### Surface energy, mean nearest-neighbour distance, band gap and work function across films with (11-20) faces

The surface energy, mean nearest-neighbour distance, band gap and work function shown below for 8 films with (11-20) faces were calculated with LDA, with every run done in GPAW 26.7.0.

```
crystal          crystal structure   film  surface energy (J/m²)  mean nearest-neighbour distance (Å)  band gap (eV)  work function (eV)
Co2NiGe2(11-20)               P3m1  5.7 Å                  1.853                               2.3173           0.00               5.076
Al3CoAu(11-20)                P3m1  4.1 Å                  1.684                               2.4300           0.00               4.796
TaPbSe2(11-20)               P-6m2  5.1 Å                  1.075                               2.6192           0.00               4.691
Ag3Ge(11-20)                 P-6m2  8.6 Å                  1.072                               2.7078           0.00               4.616
TaN(11-20)                 WC type  4.4 Å                  3.699                               2.0842           0.00               4.372
ZrB2(11-20)                 P6/mmm  6.3 Å                  3.969                               1.9731           0.00               4.168
HfTaC2(11-20)                 R-3m  4.8 Å                  4.119                               2.1596           0.00               4.137
SrLaGe4(11-20)              P6/mmm  4.4 Å                  0.805                               2.7439           0.00               3.932
```

Of all the crystals in the table, SrLaGe4(11-20) has the largest mean nearest-neighbour distance (2.7439 Å) and ZrB2(11-20) has the smallest mean nearest-neighbour distance (1.9731 Å). There is a general trend for the surface energy to fall as the mean nearest-neighbour distance rises, although it does not hold for every crystal. HfTaC2(11-20) goes against the trend when set beside TaN(11-20). Its mean nearest-neighbour distance is larger, 2.1596 Å against 2.0842 Å, while its surface energy is higher, 4.119 J/m² against 3.699 J/m².